Worked example: lattice parameter a, shear modulus and bulk modulus of crystals of space group I2_12_12_1

We begin with a table of 14 crystals of space group I2_12_12_1, giving the lattice parameter a, shear modulus and bulk modulus of each as calculated with SevenNet-l3i5 in the program SevenNet.

| crystal | a (Å) | shear modulus (GPa) | bulk modulus (GPa) |
|---|---|---|---|
| SiGeSnN4 | 6.802 | 77.5 | 176 |
| MgZnSiO4 | 6.569 | 44.0 | 118 |
| CdSiSbAs | 6.111 | 15.1 | 45 |
| LiInSeS | 5.848 | 15.4 | 32 |
| SiTeS | 5.804 | 12.1 | 18 |
| ZnSnAsP | 5.770 | 24.6 | 59 |
| ZnSiSbP | 5.657 | 26.7 | 63 |
| AlGaAsP | 5.619 | 35.0 | 73 |
| V2CoNiSiGe | 5.467 | 39.1 | 215 |
| SbNO | 5.317 | 11.3 | 22 |
| GaInAsN | 5.243 | 25.8 | 72 |
| ZnGeSeC | 5.039 | 38.6 | 81 |
| AsNO | 4.884 | 25.4 | 40 |
| PNO | 4.524 | 51.7 | 48 |

Knowing the lattice parameter a of a crystal in this table tells us little about its bulk modulus. Splitting the table, the mean lattice parameter a is 6.068 Å for the 6 crystals that contain silicon and 5.280 Å for the remaining ones. The lattice parameter a is largest for SiGeSnN4 (6.802 Å) and smallest for PNO (4.524 Å).